Calculated density and mean nearest-neighbour distance of crystals of space group Pmm2

For 9 crystals of space group Pmm2, the density and mean nearest-neighbour distance were calculated in GPAW at the PBEsol level and are listed in the table. Mean atomic masses come directly from the formulas, not from the calculations.

```
crystal,density (g/cm³),mean nearest-neighbour distance (Å),mean atomic mass (u)
LaPt2SiGe,11.297,2.62,126.0
Ga3In2TlSb6,6.009,2.71,114.5
TiTaGe2,9.659,2.71,93.5
Cu3TeSe,7.536,2.49,79.4
TaWMo4P6,8.981,2.44,77.9
TiMoSnC,6.604,2.20,68.6
CoCu,9.296,2.45,61.2
Si3Ge3C2,4.334,2.10,40.8
Si7C,2.518,2.13,26.1
```

The mean atomic mass and the mean nearest-neighbour distance tend to rise together: where the mean atomic mass is higher, the mean nearest-neighbour distance is usually larger. Compare LaPt2SiGe and TiTaGe2: the mean atomic mass of LaPt2SiGe is higher (126.0 u against 93.5 u), while its mean nearest-neighbour distance of 2.62 Å is smaller than the 2.71 Å of TiTaGe2.